### Crystals that contain thallium: effective hole mass and density

This page collects calculated values of effective hole mass and density for 9 crystals that contain thallium. All calculations were carried out in VASP with PBEsol.

```
crystal,structure,hole mass (mₑ),density (g/cm³)
NaTlCl2,P4/mmm,0.949,5.226
AlGaTlP3,Imm2,0.172,4.888
KLi3Tl2I3Br3,Cm,0.828,5.053
LiTlCl3,Fm-3m,0.509,3.266
CsRbTlBiCl6,F-43m,0.176,3.904
Tl2SnPbI6,P4/mmm,0.045,5.405
TlPbI2Br,Pmmm,0.313,6.080
Tl3SbS3,R3m,0.350,7.383
AlTlF4,I4/mcm,1.293,6.207
```

In this set of crystals, the density shows no clear dependence on the effective hole mass. Among the crystals listed, Tl3SbS3 has the highest density, at 7.383 g/cm³, while LiTlCl3 has the lowest, at 3.266 g/cm³. It should be kept in mind that these calculations do not establish whether each crystal can be made. Some of the crystals exist only on paper.